## Computed degree of spin polarisation near the Fermi level and maximum atomic spin moment for a set of crystals of space group Cmmm

Table 1 gives calculated values of degree of spin polarisation near the Fermi level and maximum atomic spin moment for 13 crystals of space group Cmmm. The calculations used PBE and were run in VASP 6.6.1. The geometries used here come from an earlier relaxation with PBEsol. Unlike the other columns, the mean atomic mass comes from the formula alone.

<table>
<tr><th>crystal</th><th>mean atomic mass (u)</th><th>degree of spin polarisation (%)</th><th>max. spin moment of an atom (μB)</th></tr>
<tr><td>FeCuH4</td><td>20.57</td><td>63</td><td>1.8</td></tr>
<tr><td>Cr4CN3</td><td>32.75</td><td>40</td><td>1.9</td></tr>
<tr><td>NbCrS4</td><td>45.52</td><td>31</td><td>2.4</td></tr>
<tr><td>VSnS4</td><td>49.65</td><td>68</td><td>1.1</td></tr>
<tr><td>Fe5Ni</td><td>56.32</td><td>14</td><td>2.4</td></tr>
<tr><td>Mn3Zn2Ag</td><td>67.24</td><td>61</td><td>3.3</td></tr>
<tr><td>FeCuBr4</td><td>73.17</td><td>14</td><td>3.5</td></tr>
<tr><td>Fe7Pt</td><td>73.25</td><td>16</td><td>2.6</td></tr>
<tr><td>ZrHfCo4Ni4</td><td>74.02</td><td>52</td><td>1.5</td></tr>
<tr><td>NbCrSe4</td><td>76.80</td><td>35</td><td>2.6</td></tr>
<tr><td>Mn3Zn2Au</td><td>82.09</td><td>62</td><td>3.3</td></tr>
<tr><td>VWSe4</td><td>91.78</td><td>12</td><td>0.5</td></tr>
<tr><td>NbCrTe4</td><td>109.22</td><td>20</td><td>2.6</td></tr>
</table>

At 3.5 μB, the maximum atomic spin moment of FeCuBr4 is the largest in the set. At 0.5 μB, that of VWSe4 is the smallest. The mean atomic mass and the maximum atomic spin moment do not appear to be related in any clear way in these data. The mean atomic mass is almost identical for FeCuBr4 (73.17 u) and ZrHfCo4Ni4 (74.02 u). The maximum atomic spin moment, by contrast, is 3.5 μB for FeCuBr4 and 1.5 μB for ZrHfCo4Ni4.